This entry covers 7 point defects in crystals that contain iron. Their maximum atomic spin moment and defect formation energy come from rev-vdW-DF2 calculations run in VASP 6.6.1.

```
crystal  crystal structure                             defect  max. spin moment of an atom (μB)  defect formation energy (eV)
VFeTe4               P-6m2       Fe vacancy, cell of 23 atoms                             0.803                          0.79
NbFeSe4              P-6m2       Nb vacancy, cell of 23 atoms                             1.666                          4.11
FeTe                P4/nmm       Fe vacancy, cell of 31 atoms                             2.120                          0.53
FeI3              P6_3/mcm   C interstitial, cell of 25 atoms                             3.286                          2.19
FeI2             CdI2 type       Fe vacancy, cell of 23 atoms                             3.419                         −1.17
FeRuCl6              P-31m  Fe interstitial, cell of 25 atoms                             3.572                         −0.04
FeBr3                  R-3       Fe vacancy, cell of 31 atoms                             3.581                          0.16
```

As a rule, the defect formation energy goes down as the maximum atomic spin moment goes up, though not in every case. It does not hold for the Fe vacancy in FeBr3 and the Fe vacancy in FeI2. Here the crystal with the larger maximum atomic spin moment, the Fe vacancy in FeBr3 (3.581 μB against 3.419 μB), is also the one whose defect formation energy is higher (0.16 eV against −1.17 eV). Of all the crystals listed, the Nb vacancy in NbFeSe4 comes out with the highest defect formation energy (4.11 eV), while the Fe vacancy in FeI2 has the lowest (−1.17 eV). The defects carry no charge, and the energies assume atoms are exchanged with the pure elements.